Here 9 crystals of space group I-4 that contain tellurium appear with their longitudinal speed of sound, Debye temperature, bulk modulus and minimum optical phonon frequency, each computed with PET-OMat-S using UPET 0.3.1.

```
crystal,longitudinal speed of sound (km/s),elastic Debye temperature (K),bulk modulus (GPa),min. optical phonon at Γ (cm⁻¹)
ZnGaInTe4,3.00,177,27.0,54.25
NaAl2AgTe4,3.19,147,32.6,27.80
Mg4HgTe5,3.25,156,33.1,35.10
Cd4HgTe5,2.94,148,33.8,30.54
ZnAg2SiTe4,3.36,180,41.3,26.82
MgCu2SnTe4,3.48,189,41.9,48.25
CoAg2SiTe4,3.30,164,44.5,36.07
ZnCuAgSiTe4,3.61,204,46.0,42.02
Be4HgTe5,3.96,256,51.3,56.77
```

Crystals with a higher minimum optical phonon frequency mostly have a higher Debye temperature as well. Mg4HgTe5 and ZnAg2SiTe4 go against this tendency: Mg4HgTe5 has the higher minimum optical phonon frequency (35.10 cm⁻¹ against 26.82 cm⁻¹), yet its Debye temperature is lower (156 K against 180 K). We split the table: the 4 crystals that contain silver average 33.18 cm⁻¹ in minimum optical phonon frequency, the others 44.98 cm⁻¹.